**Change in volume per atom, distance to the site's neighbours and maximum gap near the Fermi level of magnesium-doped crystals**

The table gives calculated values for 8 magnesium-doped crystals. It shows the change in volume per atom, distance to the site's neighbours and maximum gap near the Fermi level. We used PBE in Quantum ESPRESSO 7.5 for all of them.

\begin{tabular}{lrrrrr}
\hline
crystal & crystal structure & defect & change in volume (\%) & mean distance to neighbours (Å) & max. gap near the Fermi level (eV) \\
\hline
AlAs & zinc blende & Mg-doped, cell of 32 atoms & 0.94 & 2.5874 & 1.491 \\
GaIn2P3 & P3m1 & Mg-doped, cell of 24 atoms & -0.75 & 2.5120 & 0.523 \\
AlInP2 & R3m & Mg-doped, cell of 28 atoms & -0.72 & 2.5042 & 1.379 \\
Y2O3 & Ia-3 & Mg-doped, cell of 40 atoms & -1.13 & 2.2355 & 4.025 \\
NaBiO3 & R-3 & Mg-doped, cell of 30 atoms & -2.56 & 2.2116 & 0.711 \\
ScAlGa2O6 & R3 & Mg-doped, cell of 40 atoms & -0.52 & 2.1113 & 3.769 \\
Na2LiF3 & P-3m1 & Mg-doped, cell of 24 atoms & 6.72 & 2.0795 & 5.738 \\
LiAlO2 & P4\_12\_12 & Mg-doped, cell of 32 atoms & 2.99 & 2.0268 & 4.164 \\
\hline
\end{tabular}

In most cases, a larger distance to the site's neighbours goes with a smaller maximum gap near the Fermi level. There may be exceptions. Mg-doped AlAs and Mg-doped NaBiO3 go against this trend. The distance to the site's neighbours of Mg-doped AlAs is larger (2.5874 Å against 2.2116 Å). But its maximum gap near the Fermi level is larger (1.491 eV against 0.711 eV). 4 crystals in the table contain oxygen. Their mean distance to the site's neighbours is 2.1463 Å. The other crystals have a mean distance to the site's neighbours of 2.4208 Å.